### Computed band gaps of selected crystals that contain caesium

Using rev-vdW-DF2 in Quantum ESPRESSO, I worked out the band gaps for 7 crystals that contain caesium, and these calculated values make up the table below. The geometries come from an earlier relaxation with PBEsol. Unlike the other columns, the mean atomic mass comes straight from the formula rather than from the calculations.

| crystal | structure | mean atomic mass (u) | band gap (eV) |
|---|---|---|---|
| Cs2InSbBr6 | Fm-3m | 98 | 0.00 |
| Cs2InAuBr6 | Fm-3m | 106 | 0.00 |
| Cs2InBiBr6 | Fm-3m | 107 | 0.44 |
| Cs2SnBr6 | Fm-3m | 96 | 1.19 |
| Cs2SnBr3Cl3 | Fmm2 | 81 | 1.55 |
| Cs2ScInBr6 | Fm-3m | 91 | 2.10 |
| Cs2SnCl6 | Fm-3m | 66 | 2.50 |

The mean band gap is 0.64 eV for the 4 crystals that contain indium and 1.75 eV for all the others. There is a general tendency for the mean atomic mass to be lower where the band gap is larger. One exception concerns Cs2InBiBr6 and Cs2InSbBr6. The band gap is larger for Cs2InBiBr6 (0.44 eV) than for Cs2InSbBr6 (0.00 eV), while the mean atomic mass of Cs2InBiBr6, at 107 u, is higher than that of Cs2InSbBr6, at 98 u.